For 6 crystals of the Cu3Au type that contain platinum, we calculated the degree of spin polarisation near the Fermi level, lattice parameter a and net spin moment per atom with PBEsol, using VASP 6.6.1. The results are collected in the table.

| crystal | degree of spin polarisation (%) | a (Å) | net moment per atom (μB) |
|---|---|---|---|
| PrPt3 | 85.72 | 4.10 | 0.366 |
| CrPt3 | 58.33 | 3.86 | 0.656 |
| NdPt3 | 75.74 | 4.10 | 0.681 |
| CoPt3 | 39.89 | 3.83 | 0.707 |
| Co3Pt | 63.86 | 3.60 | 1.386 |
| GdPt3 | 2.79 | 4.08 | 1.760 |

In most cases, the crystals whose degree of spin polarisation near the Fermi level is higher are those whose net spin moment per atom is smaller. One exception is NdPt3, whose degree of spin polarisation near the Fermi level of 75.74 % is higher than the 58.33 % of CrPt3, whilst its net spin moment per atom, 0.681 μB, is larger than 0.656 μB. Of all crystals in the table, PrPt3 has the highest degree of spin polarisation near the Fermi level (85.72 %), and GdPt3 has the lowest degree of spin polarisation near the Fermi level (2.79 %).